The following table contains calculated values of the density of states near the Fermi level and defect formation energy for 18 nitrogen vacancies in crystals that contain nitrogen. The calculations were performed in VASP 6.6.1 with PBEsol.

```
crystal    crystal structure                                                                 defect  DOS within 0.4 eV of the Fermi level (states/eV per atom)  defect formation energy (eV)
TiVCN                 P4/mmm                                            N vacancy, cell of 31 atoms                                                      0.531                          2.57
WMoN2                   P3m1                     N vacancy (next to 1 Mo and 3 W), cell of 35 atoms                                                      0.663                          1.52
TaNbCN                  P3m1                                            N vacancy, cell of 35 atoms                                                      0.482                          3.65
HfN                   I4/mmm     N vacancy, −1% biaxial strain in the (001) plane, cell of 31 atoms                                                      0.312                         -0.34
Zr2HfTiN4             I4/mmm              N vacancy (next to 2 Hf, 2 Ti and 2 Zr), cell of 31 atoms                                                      0.382                          3.29
TiN                NiAs type                                            N vacancy, cell of 47 atoms                                                      0.383                          2.69
NbMo3N4                P-6m2                             N vacancy (next to 6 Mo), cell of 31 atoms                                                      0.355                          1.81
Zr3N2                   R-3c                                            N vacancy, cell of 29 atoms                                                      0.562                          0.03
ZrN                NiAs type  N vacancy, +1.5% biaxial strain in the (0001) plane, cell of 35 atoms                                                      0.281                         -0.35
ZrTiN2                  R-3m                             N vacancy (next to 6 Zr), cell of 31 atoms                                                      0.373                          3.41
Zr5HfN6                 P2/m                              N vacancy (site 2 of 4), cell of 23 atoms                                                      0.325                          3.52
Nb2CN                  P-3m1    N vacancy, +2% biaxial strain in the (0001) plane, cell of 35 atoms                                                      0.428                          2.13
NbCr2MoN2               P4mm              N vacancy (next to 1 Cr, 4 Mo and 1 Nb), cell of 23 atoms                                                      0.497                          1.08
Sc3AlN                 Pm-3m                                            N vacancy, cell of 39 atoms                                                      0.527                          5.06
Cu2NF                  P-4m2                                            N vacancy, cell of 31 atoms                                                      0.360                         -1.25
ScN                   I4/mmm   N vacancy, +1.6% biaxial strain in the (001) plane, cell of 31 atoms                                                      0.153                          3.53
TaWN2                  P-6m2                                            N vacancy, cell of 35 atoms                                                      0.311                          1.77
ZrHf5N6                 P2/m                              N vacancy (site 4 of 4), cell of 23 atoms                                                      0.304                          3.52
```

The highest density of states near the Fermi level in the table belongs to the N vacancy in WMoN2 (0.663 states/eV per atom). The lowest belongs to the N vacancy in ScN (0.153 states/eV per atom). The values of defect formation energy do not follow those of density of states near the Fermi level in any recognizable pattern here. Separating the 3 crystals that contain molybdenum from the rest gives mean densities of states near the Fermi level of 0.505 states/eV per atom and 0.381 states/eV per atom, respectively. The density of states near the Fermi level is nearly the same for the N vacancy in NbMo3N4 and the N vacancy in Cu2NF (0.355 states/eV per atom and 0.360 states/eV per atom), but their defect formation energies differ clearly, at 1.81 eV and -1.25 eV.